The formation energy and volume per atom given below were computed for 10 crystals that contain strontium at the SevenNet-l3i5 level, with SevenNet 0.13.0 used for all runs.

```
crystal	structure	formation energy (eV/atom)	volume per atom (Å³)
SrAg4Sb2	R-3m	-0.32	24.1
Ba2SrHf3O9	Cmmm	-3.38	14.6
RbSrFe4As4	C2/m	-0.42	19.4
Sr2ZrTiO6	Fm-3m	-3.17	13.5
BaSr3Sn2O8	Cm	-2.37	15.9
SrTeO3	P2_1/m	-1.94	17.1
BaSrBrN	R3m	-1.29	27.6
SrCaTi2O6	Imm2	-3.13	11.9
Sr2PtTeO6	C2/m	-1.65	16.6
Sr3CaAl6O13	R3m	-3.03	16.3
```

Of all entries, BaSrBrN has the largest volume per atom, at 27.6 Å³, while SrCaTi2O6 has the smallest volume per atom, at 11.9 Å³. A larger volume per atom mostly goes together with a higher formation energy in this table. A counterexample is given by Ba2SrHf3O9 and SrCaTi2O6. Although Ba2SrHf3O9 has the larger volume per atom (14.6 Å³ against 11.9 Å³), a lower formation energy is obtained for it (-3.38 eV/atom against -3.13 eV/atom).

Calculations of this kind do not show whether all of these crystals can actually be made, and some of them exist only on paper.